### Table of elastic constant C12, elastic constant C11, elastic constant C44 and mean nearest-neighbour distance: crystals that contain tin

Using SIESTA and LDA, the elastic constant C12, elastic constant C11, elastic constant C44 and mean nearest-neighbour distance were calculated for 8 crystals that contain tin. The results are tabulated below.

<table>
<tr><th>crystal</th><th>C12 (GPa)</th><th>C11 (GPa)</th><th>C44 (GPa)</th><th>mean nearest-neighbour distance (Å)</th></tr>
<tr><td>SiSnC2 (R3m)</td><td>87.9</td><td>350.82</td><td>105</td><td>1.9469</td></tr>
<tr><td>Sn3N4 (I-43d)</td><td>68.2</td><td>92.23</td><td>63</td><td>2.0728</td></tr>
<tr><td>Ba2TiSnO6 (Fm-3m)</td><td>104.2</td><td>325.78</td><td>117</td><td>2.1439</td></tr>
<tr><td>TiSnCl6 (Fm-3m)</td><td>8.3</td><td>96.03</td><td>1</td><td>2.3659</td></tr>
<tr><td>Si6SnPb (R3m)</td><td>48.1</td><td>135.86</td><td>37</td><td>2.4349</td></tr>
<tr><td>Ge2Sn3C (I-4m2)</td><td>41.0</td><td>118.28</td><td>45</td><td>2.4503</td></tr>
<tr><td>SnS2 (P6_3mc)</td><td>38.2</td><td>138.64</td><td>16</td><td>2.5857</td></tr>
<tr><td>SnPb2TeSe2 (I4/mmm)</td><td>59.3</td><td>94.06</td><td>15</td><td>3.0253</td></tr>
</table>

The mean nearest-neighbour distances range from 1.9469 Å for SiSnC2 to 3.0253 Å for SnPb2TeSe2. Crystals with a larger mean nearest-neighbour distance tend to have a lower elastic constant C44, although the trend is not without exceptions. A case that does not fit is the comparison of Ge2Sn3C (mean nearest-neighbour distance 2.4503 Å, elastic constant C44 45 GPa) with TiSnCl6 (mean nearest-neighbour distance 2.3659 Å, elastic constant C44 1 GPa), where the larger mean nearest-neighbour distance is accompanied by a higher elastic constant C44.